**Maximum zone-centre phonon frequency without LO shift, lattice parameter a and density of crystals of the NiAs type**

Each row gives one of 8 crystals of the NiAs type, with the maximum zone-centre phonon frequency without LO shift, lattice parameter a and density calculated with AM05 in SIESTA.

<table>
<tr><th>crystal</th><th>max. phonon at Γ, no LO shift (cm⁻¹)</th><th>a (Å)</th><th>density (g/cm³)</th></tr>
<tr><td>PbTe</td><td>113.9</td><td>4.4920</td><td>8.02</td></tr>
<tr><td>PbSe</td><td>147.1</td><td>4.2558</td><td>8.03</td></tr>
<tr><td>NiBi</td><td>206.2</td><td>4.1405</td><td>11.64</td></tr>
<tr><td>CoBi</td><td>239.3</td><td>4.0185</td><td>12.15</td></tr>
<tr><td>PbS</td><td>239.8</td><td>4.1025</td><td>7.45</td></tr>
<tr><td>NiSb</td><td>288.4</td><td>3.9289</td><td>8.83</td></tr>
<tr><td>NiAs</td><td>317.9</td><td>3.6096</td><td>7.93</td></tr>
<tr><td>NiP</td><td>354.6</td><td>3.4043</td><td>6.16</td></tr>
</table>

The lattice parameter a ranges from 3.4043 Å for NiP to 4.4920 Å for PbTe. In most cases, a crystal with a higher maximum zone-centre phonon frequency without LO shift has a smaller lattice parameter a. One exception is PbS. It has a higher maximum zone-centre phonon frequency without LO shift than CoBi, 239.8 cm⁻¹ against 239.3 cm⁻¹, but a larger lattice parameter a, 4.1025 Å against 4.0185 Å. A mean lattice parameter a of 4.2834 Å holds for the 3 crystals that contain lead, and one of 3.8204 Å for the others.